Calculations with PBEsol in GPAW 26.7.0 supplied the band gaps shown below for 8 crystals that contain zirconium. The geometries were taken from an earlier relaxation with LDA. The mean atomic mass is not a calculated result but follows directly from the formula.

```json
[
  {"crystal": "ZrO2 (fluorite)", "mean atomic mass (u)": 41.1, "band gap (eV)": 3.4},
  {"crystal": "Ca2ZrTiO6 (I4/m)", "mean atomic mass (u)": 31.5, "band gap (eV)": 2.9},
  {"crystal": "ZrSiGe2O8 (C2/m)", "mean atomic mass (u)": 32.7, "band gap (eV)": 2.3},
  {"crystal": "ZrSiGe2O8 (Imm2)", "mean atomic mass (u)": 32.7, "band gap (eV)": 2.2},
  {"crystal": "Zr2Ge2SeS (P4mm)", "mean atomic mass (u)": 73.1, "band gap (eV)": 0.0},
  {"crystal": "ZrSiGe2S8 (C2/m)", "mean atomic mass (u)": 43.4, "band gap (eV)": 0.0},
  {"crystal": "ZrMn2 (P6_3/mmc)", "mean atomic mass (u)": 67.0, "band gap (eV)": 0.0},
  {"crystal": "ZrPtSi2 (Pmn2_1)", "mean atomic mass (u)": 85.6, "band gap (eV)": 0.0}
]
```

The mean atomic mass and the band gap broadly move in opposite directions: where the former is higher, the latter is usually smaller. Compared with ZrSiGe2O8 (C2/m), ZrO2 has the higher mean atomic mass (41.1 u against 32.7 u) and yet the larger band gap (3.4 eV against 2.3 eV). Among the entries, 4 crystals contain oxygen. Their mean band gap is 2.7 eV, while that of the others is 0.0 eV.